### Computed volume per atom and density of crystals that contain palladium

The following table collects the calculated volume per atom and density of 11 crystals that contain palladium. The calculations were carried out in VASP 6.6.1 at the PBEsol level. Unlike the other columns, the mean atomic mass is obtained from the formula and not from calculation.

```
crystal     structure  volume per atom (Å³)  mean atomic mass (u)  density (g/cm³)
Sr2PdS3          Immm                 23.16                 62.97            4.516
Pd2TeSe2S        P2_1                 22.94                 88.41            6.398
In8CoCuPd2     I4/mmm                 20.55                104.49            8.443
CuPdSn2            R3                 19.10                101.85            8.853
NiPdS2           Pmm2                 16.84                 57.31            5.652
Pd4SiGe          C2/m                 15.62                 87.73            9.325
TiZnPd2        P4/mmm                 14.58                 81.52            9.287
NiPdGe          P-62m                 13.24                 79.25            9.938
CoPdGe         P4/nmm                 13.22                 79.33            9.964
Co6Pd3Ir           Pm                 12.28                 86.51           11.695
Fe2CoPd        P4/mmm                 12.07                 69.26            9.525
```

Of all crystals listed, Co6Pd3Ir has the highest density (11.695 g/cm³) and Sr2PdS3 the lowest (4.516 g/cm³). A larger volume per atom goes, as a rule, with a lower density. Of In8CoCuPd2 and NiPdS2, it is In8CoCuPd2 that has the larger volume per atom (20.55 Å³, against 16.84 Å³ for NiPdS2). Its density, however, is higher: 8.443 g/cm³ against 5.652 g/cm³. The atoms of In8CoCuPd2 are on average heavier than those of NiPdS2, at 104.49 u against 57.31 u. This is the reason why In8CoCuPd2 is denser despite its larger volume per atom. Likewise, CoPdGe has a larger volume per atom than Fe2CoPd, at 13.22 Å³ compared with 12.07 Å³, but the density of CoPdGe (9.964 g/cm³) is higher than that of Fe2CoPd (9.525 g/cm³). The greater density of CoPdGe follows from the mass of its atoms alone. Its mean atomic mass is 79.33 u, against 69.26 u for Fe2CoPd, and this outweighs the larger volume per atom of CoPdGe. Of the crystals listed, 3 contain sulfur. Their mean density is 5.522 g/cm³, while that of the others is 9.629 g/cm³.